### Calculated density of states near the Fermi level and work function for films that contain niobium

The values in the table are computed ones: the density of states near the Fermi level and work function of 10 films that contain niobium, from LDA runs in the unnamed code.

```
crystal,crystal structure,film,DOS within 0.2 eV of the Fermi level (states/eV per atom),work function (eV)
NbWCN(010),Cm,4.4 Å,0.821,4.374
Ta2Nb4C3(110),C2/m,5.9 Å,0.687,3.891
Ti2Ta3NbSi6(100),–,"10 Å, Nb at the surface",0.661,4.326
Nb2MoN3(100),Cmcm,8.8 Å,0.617,4.168
Ti3Nb3Se2O10(010),–,"10 Å, Se at the surface",0.610,4.766
TaNbC2(11-20),P-6m2,9.0 Å,0.567,4.201
Ti3Nb3S2O10(010),–,"10 Å, S at the surface",0.548,5.270
TiNbO4(010),Cmmm,13.4 Å,0.539,4.612
Ta3Nb2N5(10-10),–,"7 Å, Nb at the surface",0.424,4.272
NbSiC2(10-10),P6_3mc,13.7 Å,0.416,4.023
```

Sorted from the highest density of states near the Fermi level to the lowest density of states near the Fermi level, the list starts with NbWCN(010) at 0.821 states/eV per atom and ends with NbSiC2(10-10) at 0.416 states/eV per atom. Knowing the density of states near the Fermi level of a crystal in this table tells you little about its work function.